**Densities of states near the Fermi level for a set of crystals of space group P-6m2**

The table lists the densities of states near the Fermi level of 11 crystals of space group P-6m2, calculated with PBE in SIESTA 5.4.2. Of the listed quantities, the mean atomic mass is the one that does not depend on the calculations, since the formula determines it.

| crystal | DOS within 0.2 eV of the Fermi level (states/eV per atom) | mean atomic mass (u) |
|---|---|---|
| MgAu4Ge | 0.348 | 147.47 |
| Hf2Ta2CN3 | 0.327 | 96.61 |
| Co4GeAs | 0.924 | 63.88 |
| HfNb3C2N2 | 0.346 | 63.66 |
| Li3Ga2Ag3 | 0.359 | 60.48 |
| ZnIn2PbO6 | 0.215 | 59.82 |
| Co4GeP | 0.901 | 56.56 |
| MgNi4Si | 0.635 | 47.86 |
| Nb3VC2N2 | 0.499 | 47.71 |
| Al6NiRu | 0.349 | 40.21 |
| Na6SeC | 0.232 | 28.62 |

Comparing the density of states near the Fermi level with the mean atomic mass, no clear pattern appears in these data. MgAu4Ge and Al6NiRu have nearly the same density of states near the Fermi level (0.348 states/eV per atom and 0.349 states/eV per atom), but clearly different values of mean atomic mass: 147.47 u and 40.21 u.